### Density, shear modulus and bulk modulus of crystals of space group I4mm

We ran PBE calculations in the unnamed plane-wave code on 6 crystals of space group I4mm, and what you see in the table are the resulting density, shear modulus and bulk modulus.

```
crystal       density (g/cm³)  shear modulus (GPa)  bulk modulus (GPa)
ZrHfCrN3                 8.96               138.98               226.2
YTaGa6                   7.96                53.41                83.5
Ga4Bi3Sb                 7.85                11.49                33.6
LaAl3Pt                  6.68                43.90                91.8
BaCa3Cl4F4               3.36                14.59                41.2
Na4MgTe2BrCl             3.25                10.60                16.8
```

The density spans from 3.25 g/cm³ for Na4MgTe2BrCl up to 8.96 g/cm³ for ZrHfCrN3. Now compare shear modulus with density: crystals with a higher shear modulus mostly have a higher density too. If you compare LaAl3Pt with Ga4Bi3Sb, it goes against the trend. LaAl3Pt has the higher shear modulus (43.90 GPa against 11.49 GPa), and still its density (6.68 g/cm³) is lower than that of Ga4Bi3Sb (7.85 g/cm³).